# Minimum direct gaps of crystals of space group Pmmn: Calculated Values

Calculated with LDA in VASP 6.6.1, the minimum direct gaps of 7 crystals of space group Pmmn are collected in the table below. The mean atomic mass comes from the chemical formula, not from the calculations.

```
crystal  minimum direct gap (eV)  mean atomic mass (u)
ZrTiO4                      2.21                  33.8
ZrHfO4                      4.16                  55.6
V2O5                        1.83                  26.0
ZrGeO4                      1.29                  38.0
Ta2O5                       2.65                  63.1
ZrHfS4                      0.57                  66.3
Nb2O5                       2.64                  38.0
```

ZrHfO4 has the largest minimum direct gap, 4.16 eV, while ZrHfS4 has the smallest, 0.57 eV. Sorting by the mean atomic mass leaves the minimum direct gap without a clear pattern. Replacing one element by the next heavier one in its group raises the minimum direct gap each time: V2O5 1.83 eV, Nb2O5 2.64 eV, Ta2O5 2.65 eV.